# Calculated surface energy and work function for films with (001) faces

Below are surface energy and work function of 8 films with (001) faces. All values come from PBEsol calculations in GPAW.

| crystal | crystal structure | film | surface energy (J/m²) | work function (eV) |
|---|---|---|---|---|
| MgHg2(001) | I4/mmm | 8.8 Å | 0.76 | 4.2 |
| Ta(001) | Pm-3n | 5.9 Å | 2.99 | 3.7 |
| In(001) | I4/mmm | 6.8 Å | 0.50 | 4.2 |
| CoF2(001) | rutile | 4.8 Å | 0.82 | 4.8 |
| ZrAs2(001) | Pnma | 9.0 Å | 1.45 | 4.3 |
| Ni2AuSn(001) | Cmcm | 6.4 Å | 1.27 | 4.8 |
| TaNb4N5(001) | I4/m | 8.7 Å | 1.42 | 3.1 |
| OsSi(001) | P2_13 | 4.7 Å | 2.75 | 5.1 |

The work function and the surface energy show no clear relation in this table. Of the crystals listed, OsSi(001) has the largest work function (5.1 eV) and TaNb4N5(001) the smallest work function (3.1 eV).